This table gathers calculated Poisson's ratio and elastic constant C11 for 10 crystals that contain aluminium. The calculations were done in the unnamed code with r2SCAN.

| crystal | Poisson's ratio | C11 (GPa) |
|---|---|---|
| AlAu (R-3m) | 0.42 | 109.9 |
| AlAg (R-3m) | 0.37 | 136.0 |
| ZnAlPSe (R3m) | 0.28 | 140.4 |
| AlCu2 (I4/mmm) | 0.35 | 164.4 |
| AlCu (R-3m) | 0.32 | 173.9 |
| Ti2Al5Mo (P4/mmm) | 0.27 | 183.0 |
| YAl2 (cubic Laves) | 0.19 | 189.4 |
| HfZn3Al3 (R-3m) | 0.24 | 197.8 |
| ThAl8Cu4 (I4/mmm) | 0.28 | 207.5 |
| Al5CuRuW (P4/mmm) | 0.23 | 270.6 |

As a rule of thumb for this table, the elastic constant C11 is lower in crystals whose Poisson's ratio is higher. ThAl8Cu4 and YAl2 go against this. Although ThAl8Cu4 has the higher Poisson's ratio of the two, 0.28 against 0.19, its elastic constant C11 is higher, 207.5 GPa against 189.4 GPa. The series AlCu 173.9 GPa, AlAg 136.0 GPa, AlAu 109.9 GPa swaps one element for the next one down its group, and each step lowers the elastic constant C11.